For 10 crystals of space group P-3m1 I calculated the densities with PBEsol, running the calculations in VASP 6.6.1. The table lists the results. The mean atomic mass follows from the chemical formula alone, so it is not a computed result.

<table>
<tr><th>crystal</th><th>mean atomic mass (u)</th><th>density (g/cm³)</th></tr>
<tr><td>Na2HfO3</td><td>45</td><td>5.5</td></tr>
<tr><td>Al3Cu2</td><td>42</td><td>4.7</td></tr>
<tr><td>MoS2</td><td>53</td><td>5.1</td></tr>
<tr><td>K2AuH3</td><td>46</td><td>4.8</td></tr>
<tr><td>Ni</td><td>59</td><td>9.4</td></tr>
<tr><td>Rb</td><td>85</td><td>1.6</td></tr>
<tr><td>Mg2BeN2</td><td>17</td><td>2.9</td></tr>
<tr><td>KSi2Sb3</td><td>77</td><td>4.8</td></tr>
<tr><td>Ga2O</td><td>52</td><td>5.8</td></tr>
<tr><td>TiSi</td><td>38</td><td>4.3</td></tr>
</table>

I could not find a clear link between the mean atomic mass and the density in these data. I find the highest density for Ni (9.4 g/cm³) and the lowest density for Rb (1.6 g/cm³).